Set: 10 films with (100) faces. Quantities: minimum direct gap, electron affinity and ionisation energy. Source: HSE06 calculations in VASP 6.6.1. The crystal structures were relaxed beforehand with PBE.

| crystal | crystal structure | film | minimum direct gap (eV) | electron affinity (eV) | ionisation energy (eV) |
|---|---|---|---|---|---|
| Pb3SeS2(100) | C2/m | 6.4 Å | 0.966 | 4.2 | 4.7 |
| Pb6SeS5(100) | C2/m | 12.8 Å | 1.700 | 3.2 | 4.9 |
| GaIn2Sb3(100) | I-4m2 | 4.6 Å | 1.338 | 3.8 | 5.2 |
| Ga2InAs3(100) | I-4m2 | 10.4 Å | 1.363 | 3.9 | 5.2 |
| Al4InSb5(100) | Imm2 | 8.9 Å | 1.414 | 3.8 | 5.3 |
| Al3SbAs2(100) | I-4m2 | 6.3 Å | 0.923 | 4.9 | 5.4 |
| GaAlAs2(100) | Pmn2_1 | 8.1 Å | 2.425 | 3.6 | 5.8 |
| Al2GaAs2P(100) | Imm2 | 8.0 Å | 2.251 | 3.9 | 5.9 |
| K4NaCl5(100) | C2/m | 6.4 Å | 4.142 | 1.8 | 5.9 |
| SnO2(100) | Pbcn | 7.2 Å | 2.629 | 6.6 | 9.1 |

- A larger minimum direct gap usually goes with a higher ionisation energy in this table.
- Compare Pb6SeS5(100) and Al3SbAs2(100). Pb6SeS5(100) has the larger minimum direct gap, 1.700 eV against 0.923 eV. Its ionisation energy, 4.9 eV, is still lower than the 5.4 eV of Al3SbAs2(100).
- The 3 crystals that contain antimony have a mean minimum direct gap of 1.225 eV. The rest average 2.211 eV.
- Top of the range in minimum direct gap: K4NaCl5(100), 4.142 eV. Bottom: Al3SbAs2(100), 0.923 eV.